Calculations with r2SCAN in the unnamed plane-wave code gave the mean nearest-neighbour distance, effective electron mass, maximum zone-centre phonon frequency without LO shift and band gap of 13 crystals that contain zinc, which are collected in the table below.

```
crystal       structure  mean nearest-neighbour distance (Å)  electron mass (mₑ)  max. phonon at Γ, no LO shift (cm⁻¹)  band gap (eV)
Zn4SiGeO8           I-4                               1.7707               0.317                                 899.3           2.97
MgZn2WO6           I4/m                               1.9554               0.338                                 996.3           2.21
NaZn2AlTe4        I-42m                               2.6805               0.157                                 312.0           1.72
Zn3TeSeS           Imm2                               2.4461               0.143                                 280.5           1.61
ZnSnO3             C2/m                               1.9587               0.217                                 690.2           1.50
ZnCdTe2           P-4m2                               2.7077               0.101                                 167.9           1.35
Zn2CdTe2S            Cm                               2.4870               0.126                                 291.5           1.19
ZnCdHgS3           Imm2                               2.4500               0.124                                 298.0           1.05
ZnSnAsP      I2_12_12_1                               2.4428               0.058                                 328.2           0.75
Zn5TeSeS3           R3m                               2.3824               0.164                                 330.8           0.75
BaZn3O4            Cmmm                               2.0865               0.345                                 600.8           0.64
Zn3Hg3Se2S4        P3m1                               2.4356               0.084                                 326.5           0.63
NaScZn4P4          P2/m                               2.4539               0.356                                 343.2           0.31
```

On the whole, where the mean nearest-neighbour distance was larger, the maximum zone-centre phonon frequency without LO shift was lower. Compared with Zn3TeSeS, NaZn2AlTe4 had a larger mean nearest-neighbour distance, 2.6805 Å against 2.4461 Å, and yet a higher maximum zone-centre phonon frequency without LO shift, 312.0 cm⁻¹ against 280.5 cm⁻¹, contrary to the tendency. The mean nearest-neighbour distance ranged from 1.7707 Å for Zn4SiGeO8 to 2.7077 Å for ZnCdTe2.